## Minimum direct gap and effective hole mass of crystals that contain silicon

This file holds minimum direct gap and effective hole mass for 12 crystals that contain silicon. The values come from LDA calculations run in the unnamed code.

| crystal | structure | minimum direct gap (eV) | hole mass (mₑ) |
|---|---|---|---|
| ScNbSiGeO8 | I-4m2 | 3.522 | 3.122 |
| YNbSiGeO8 | I-4m2 | 3.251 | 2.833 |
| LaNbSiGeO8 | I-4m2 | 2.733 | 1.181 |
| SnSiO4 | Cmmm | 2.414 | 1.254 |
| SiGe2SnO8 | C2/m | 2.165 | 1.361 |
| Si3Ge3N8 | Imm2 | 2.143 | 0.753 |
| SiGe2SnO8 | Cmm2 | 2.059 | 1.311 |
| Si3SnC4 | P-43m | 1.827 | 0.609 |
| SiSn3C4 | P-43m | 1.805 | 0.502 |
| TiSiC2 | P3m1 | 1.053 | 0.940 |
| HfSiC2 | P6_3mc | 0.951 | 0.328 |
| Ti2Pt2SiGe | P-4m2 | 0.892 | 0.705 |

The effective hole mass is largest for ScNbSiGeO8 and smallest for HfSiC2. The values are 3.122 mₑ and 0.328 mₑ. In most cases, the minimum direct gap is larger where the effective hole mass is larger. This is a tendency, not a rule. Compare SiGe2SnO8 (C2/m) and LaNbSiGeO8. SiGe2SnO8 (C2/m) has the larger effective hole mass, 1.361 mₑ against 1.181 mₑ. But its minimum direct gap is smaller, 2.165 eV against 2.733 eV.